# Calculated minimum optical phonon frequency, lattice parameter b, lattice parameter a and Young's modulus for crystals of space group Pnma that contain silicon

For 16 crystals of space group Pnma that contain silicon I give here the minimum optical phonon frequency, lattice parameter b, lattice parameter a and Young's modulus. The values come from my own calculations with PET-OMAD-S, run in UPET 0.3.1.

```
crystal  min. optical phonon at Γ (cm⁻¹)  b (Å)  a (Å)  Young's modulus (GPa)
PtWSi                                 76  3.990  5.920                 209.85
TiCoSi                               127  3.678  6.053                 239.95
TiNiSi                               150  3.625  6.094                 260.04
TiPtSi                                79  3.783  6.294                 231.87
HfNiSi                               109  3.753  6.368                 250.74
TaPdSi                                86  3.737  6.376                 205.26
TaPtSi                                72  3.807  6.383                 187.94
TiSi                                 172  3.618  6.463                 237.37
HfPtSi                                79  3.869  6.524                 239.74
HfPdSi                               104  3.853  6.526                 228.55
ZrPdSi                               113  3.870  6.575                 218.76
LuPtSi                                71  4.234  6.778                 145.11
HfWSi                                100  3.477  6.889                 294.30
ZrSi                                 145  3.772  6.950                 220.57
Ba2Si                                 40  5.332  8.153                  33.91
LaSi                                  82  3.988  8.418                  82.29
```

No crystal here exceeds the Young's modulus of HfWSi, which is 294.30 GPa, and none falls below that of Ba2Si, which is 33.91 GPa. I see a general tendency for the Young's modulus to be lower in crystals whose lattice parameter b is larger. HfPtSi has a larger lattice parameter b than TaPdSi (3.869 Å against 3.737 Å), yet its Young's modulus is higher: 239.74 GPa against 205.26 GPa. I compared the 4 crystals that contain hafnium with the remainder. Their mean Young's modulus is 253.33 GPa, that of the others 189.41 GPa.